## Formation energies in a set of crystals of space group Cm

The following table covers 16 crystals of space group Cm. Their formation energies are not measured values but results of PBE calculations that I carried out with SIESTA 5.4.2. The mean atomic mass follows directly from the formula and does not depend on the calculations.

\begin{tabular}{lrr}
\hline
crystal & formation energy (eV/atom) & mean atomic mass (u) \\
\hline
Li4Cu3Au3Ge2 & -0.1966 & 79.55 \\
GePb2C & 0.9080 & 124.76 \\
Mg3Zn3Al3GaO12 & -2.2984 & 27.81 \\
Zn6Al3GaO12 & -1.9869 & 33.41 \\
Al5Ni2Pt2Ir & -0.7592 & 83.47 \\
Al3Ga2InP5N & -0.4640 & 42.01 \\
GaIn4Sb5 & -0.1318 & 113.78 \\
Zr3Hf3CN5 & -1.7236 & 74.27 \\
Al3Ga3AsN5 & -0.7230 & 36.26 \\
ZrSi5Ge4C2 & 0.1445 & 45.52 \\
YScGa2N4 & -1.0193 & 41.17 \\
Zn4CdSeS4 & -0.7580 & 58.11 \\
Sc4AlInBN7 & -1.2743 & 30.75 \\
Si2Ge3Sn5 & 0.0759 & 86.76 \\
HfTa2Nb3N6 & -1.3001 & 75.26 \\
In8SbAsP6 & -0.2057 & 81.32 \\
\hline
\end{tabular}

The formation energy is highest for GePb2C and lowest for Mg3Zn3Al3GaO12, with values of 0.9080 eV/atom and −2.2984 eV/atom. The table shows a general trend of higher mean atomic masses in crystals with higher formation energies. ZrSi5Ge4C2 does not fit this tendency: its formation energy is higher than that of Al5Ni2Pt2Ir (0.1445 eV/atom against −0.7592 eV/atom), yet its mean atomic mass is lower (45.52 u against 83.47 u).